Below are 16 crystals that contain strontium with their minimum direct gap, mean nearest-neighbour distance and formation energy. Every value comes from a TPSS calculation in VASP.

| crystal | structure | minimum direct gap (eV) | mean nearest-neighbour distance (Å) | formation energy (eV/atom) |
|---|---|---|---|---|
| BaSrH4 | P4/mmm | 1.5 | 2.60 | −0.5437 |
| SrZnPF | P4/nmm | 1.0 | 2.49 | −1.9240 |
| SrO | P6_3/mmc | 2.8 | 2.48 | −2.7238 |
| SrZnNF | P4/nmm | 1.3 | 2.30 | −1.5502 |
| SrHfO3 | cubic perovskite | 4.2 | 2.23 | −3.4307 |
| Sr2ZrHfO6 | I4/m | 4.0 | 2.19 | −3.4112 |
| SrZrO3 | R-3c | 3.9 | 2.19 | −3.3699 |
| Sr2PdO3 | Immm | 0.6 | 2.18 | −2.1035 |
| SrHfO3 | R-3c | 4.3 | 2.17 | −3.4588 |
| SrSnO3 | R-3c | 2.0 | 2.17 | −2.3066 |
| Sr2HfTiO6 | Fm-3m | 2.6 | 2.15 | −3.3179 |
| BaSrHfTiO6 | Pmm2 | 2.6 | 2.14 | −3.3157 |
| BaSrTiSnO6 | Pmm2 | 3.1 | 2.14 | −2.7657 |
| BaSrZrTiO6 | Pmm2 | 2.5 | 2.13 | −3.2700 |
| SrCaTi2O6 | I-42m | 2.3 | 2.08 | −3.2002 |
| SrSO3 | P2_1/m | 4.6 | 1.76 | −2.1742 |

SrSO3 has the largest minimum direct gap in the table, 4.6 eV, and Sr2PdO3 has the smallest, at 0.6 eV. Crystals with a larger minimum direct gap mostly have a lower formation energy. SrSO3 and Sr2HfTiO6 go against the tendency. With 4.6 eV against 2.6 eV, the minimum direct gap of SrSO3 is larger, while its formation energy, −2.1742 eV/atom, is higher than that of Sr2HfTiO6, −3.3179 eV/atom. A mean minimum direct gap of 3.0 eV holds for the 13 crystals that contain oxygen, against 1.3 eV for the rest.